I ran PET-OMat-S+D3(BJ) calculations in UPET 0.3.1 for 8 crystals of space group R3c. The table gives their density and mean nearest-neighbour distance. The mean atomic mass was not calculated. It is read off from the formula of each crystal.

<table>
<tr><th>crystal</th><th>density (g/cm³)</th><th>mean nearest-neighbour distance (Å)</th><th>mean atomic mass (u)</th></tr>
<tr><td>K3SbSe4</td><td>3.700</td><td>2.786</td><td>69</td></tr>
<tr><td>TiVO3</td><td>4.574</td><td>1.927</td><td>29</td></tr>
<tr><td>Cu3SbS3</td><td>5.627</td><td>2.274</td><td>58</td></tr>
<tr><td>Ag3SbS3</td><td>6.040</td><td>2.433</td><td>77</td></tr>
<tr><td>Ag3AsSe3</td><td>6.809</td><td>2.500</td><td>91</td></tr>
<tr><td>GaInO3</td><td>6.838</td><td>1.991</td><td>47</td></tr>
<tr><td>BiFeO3</td><td>8.259</td><td>2.057</td><td>63</td></tr>
<tr><td>Au3SbS3</td><td>8.970</td><td>2.363</td><td>116</td></tr>
</table>

Crystals with a higher mean atomic mass mostly have a larger mean nearest-neighbour distance as well. It is a tendency, not a strict rule. Compare Au3SbS3 with K3SbSe4. Au3SbS3 has the higher mean atomic mass of the two, 116 u against 69 u. Its mean nearest-neighbour distance is still smaller, 2.363 Å against 2.786 Å.